Phosphorus-doped crystals: gap between filled and empty levels and maximum atomic spin moment

Below are 14 phosphorus-doped crystals. For each one, the table gives gap between filled and empty levels and maximum atomic spin moment. The values come from r2SCAN calculations in the unnamed plane-wave code.

| crystal | crystal structure | defect | gap between filled and empty levels (eV) | max. spin moment of an atom (μB) |
|---|---|---|---|---|
| TiSiC2 | Cm | P-doped, cell of 40 atoms | 0.27 | 0.11 |
| BiSeO | I4/mmm | P-doped, cell of 30 atoms | 0.00 | 0.18 |
| Na2MgC2O6 | R-3 | P-doped, cell of 44 atoms | 1.77 | 0.19 |
| HfO2 | Pbca | P-doped, cell of 48 atoms | 0.91 | 0.34 |
| MgS | rock salt | P-doped, cell of 54 atoms | 0.00 | 0.35 |
| Y2Ti2O7 | Fd-3m | P-doped, cell of 44 atoms | 1.09 | 0.37 |
| In2Se3 | – | P-doped, sheet, cell of 30 atoms | 0.65 | 0.38 |
| Y2O3 | Ia-3 | P-doped, cell of 40 atoms | 1.25 | 0.38 |
| Cd5S4O | I-4m2 | P-doped, cell of 30 atoms | 0.30 | 0.40 |
| Sc2O3 | C2/m | P-doped, cell of 45 atoms | 0.70 | 0.42 |
| CaTiO3 | Pnma | P-doped, cell of 40 atoms | 0.69 | 0.43 |
| ZnTe | zinc blende | P-doped, cell of 32 atoms | 0.00 | 0.44 |
| CsFeS2 | Immm | P-doped, cell of 32 atoms | 0.09 | 3.27 |
| MnCN2 | R-3m | P-doped, cell of 32 atoms | 1.45 | 4.38 |

Group the crystals. 3 of them contain sulfur, with a mean gap between filled and empty levels of 0.13 eV. The others give a mean of 0.80 eV. In this table, gap between filled and empty levels and maximum atomic spin moment show no clear relation.